### Computed longitudinal speed of sound and shear modulus of selected crystals that contain silicon

For 9 crystals that contain silicon, the longitudinal speed of sound and shear modulus were calculated with PET-OMat-S, using UPET, and are summarised in the table.

| crystal | structure | longitudinal speed of sound (km/s) | shear modulus (GPa) |
|---|---|---|---|
| SiSn3 | P-4m2 | 3.907 | 25.8 |
| TiIrSi2 | Pmmm | 4.989 | 33.5 |
| ZrPt7Si5Ge3 | Pm | 4.131 | 40.0 |
| Si2GeSn | P-4m2 | 5.293 | 40.5 |
| Ni8Si5Ge3 | Pm | 5.814 | 57.6 |
| Si7Ge3C2 | Cm | 7.226 | 64.9 |
| Ti2CrSiC4 | P3m1 | 8.113 | 65.3 |
| VPdSi | P-62m | 5.896 | 69.5 |
| Ta2SiN | P4/mmm | 5.316 | 76.2 |

Crystals with a higher longitudinal speed of sound tend to have a higher shear modulus as well, though not without exceptions. One departure from this is found for Si7Ge3C2 compared with Ta2SiN. The longitudinal speed of sound is higher for Si7Ge3C2 (7.226 km/s against 5.316 km/s), but the shear modulus is lower (64.9 GPa against 76.2 GPa). The highest shear modulus in the table is found for Ta2SiN (76.2 GPa), the lowest for SiSn3 (25.8 GPa). Although the longitudinal speed of sound is almost equal for Si2GeSn and Ta2SiN (5.293 km/s against 5.316 km/s), the shear modulus differs clearly, at 40.5 GPa and 76.2 GPa.